### Table of mean nearest-neighbour distance and formation energy: crystals that contain mercury

For 11 crystals that contain mercury, UPET 0.3.1 calculations at the PET-MAD-S 1.6 level give the mean nearest-neighbour distance and formation energy shown below. The mean atomic mass is not a calculated result. It follows from the formula.

```
crystal	mean nearest-neighbour distance (Å)	mean atomic mass (u)	formation energy (eV/atom)
AuHgH3 (cubic perovskite)	2.085	80.12	0.9086
Cu2HgSnSe4 (I-42m)	2.475	95.28	-0.3325
Hg3SeS2 (Cm)	2.586	124.14	-0.2325
Hg2As3I (C2/c)	2.622	125.47	-0.1604
ZnHg3Se2S2 (I4/mmm)	2.647	111.15	-0.2158
ZnHg4Te5 (R3m)	2.784	150.57	-0.2757
ZnHg4Te5 (I-4m2)	2.789	150.57	-0.2825
Cd2Hg5Te7 (R3m)	2.841	151.50	-0.3173
HgSe (rock salt)	2.881	139.78	-0.1132
Hg3Pb2Te5 (I-4m2)	2.941	165.42	-0.2281
Hg3Te2Se (P-3m1)	2.976	155.99	-0.0703
```

Crystals with a larger mean nearest-neighbour distance mostly have a higher mean atomic mass as well. HgSe and ZnHg4Te5 (R3m) break the pattern. The mean nearest-neighbour distance of HgSe is larger (2.881 Å against 2.784 Å), but its mean atomic mass is lower (139.78 u against 150.57 u). The mean nearest-neighbour distance is largest for Hg3Te2Se, at 2.976 Å, and smallest for AuHgH3, at 2.085 Å.